Listed below are 8 films with (010) faces with their surface energy and mean nearest-neighbour distance. All values were calculated with PET-OMat-S in UPET.

| crystal | crystal structure | film | surface energy (J/m²) | mean nearest-neighbour distance (Å) |
|---|---|---|---|---|
| CaSb2(010) | P2_1/m | 6.4 Å | 0.608 | 3.08 |
| Na2CdSnSe4(010) | C2/m | 8.0 Å | 0.117 | 2.69 |
| IrSbS(010) | Pmn2_1 | 9.8 Å | 1.645 | 2.43 |
| AlGaIn3P5(010) | Cm | 8.1 Å | 0.644 | 2.43 |
| Fe3Co(010) | Immm | 4.0 Å | 2.427 | 2.38 |
| ZrTiS4(010) | P2_1/m | 5.5 Å | 0.638 | 2.35 |
| CuAgS2(010) | P2_1/c | 7.0 Å | 0.413 | 2.27 |
| Nb2O5(010) | Pmmn | 12.9 Å | 0.588 | 1.88 |

No clear tendency is found when the mean nearest-neighbour distance is compared with the surface energy in this set. The largest mean nearest-neighbour distance in the table is found for CaSb2(010) (3.08 Å), and the smallest for Nb2O5(010) (1.88 Å).